Crystals that contain sulfur: mean nearest-neighbour distance, band gap and bulk modulus

The workflow computed mean nearest-neighbour distance, band gap and bulk modulus for 9 crystals that contain sulfur. It used PBEsol as the method and VASP as the program. The results are collected in the following table.

| crystal | mean nearest-neighbour distance (Å) | band gap (eV) | bulk modulus (GPa) |
|---|---|---|---|
| CdSn3S4 (Pm-3m) | 2.83 | 0.0 | 64.68 |
| KLuS2 (R-3m) | 2.80 | 2.1 | 49.10 |
| Y4P3S (Pm-3m) | 2.78 | 0.0 | 95.94 |
| Y4PS3 (Pm-3m) | 2.75 | 0.0 | 101.38 |
| NaIrS2 (P-3m1) | 2.51 | 1.0 | 77.87 |
| MgCdS2 (P-4m2) | 2.47 | 2.0 | 59.86 |
| In2CS (R3m) | 2.27 | 0.0 | 75.43 |
| FeSeS (P2_12_12) | 2.24 | 0.4 | 150.57 |
| SiGeS2O2 (C2) | 1.86 | 2.4 | 32.27 |

In this table, a higher bulk modulus tends to go with a smaller band gap. The tendency has exceptions. The tendency does not hold for every pair. For FeSeS, the bulk modulus is higher than for CdSn3S4 (150.57 GPa and 64.68 GPa), but the band gap is larger (0.4 eV and 0.0 eV).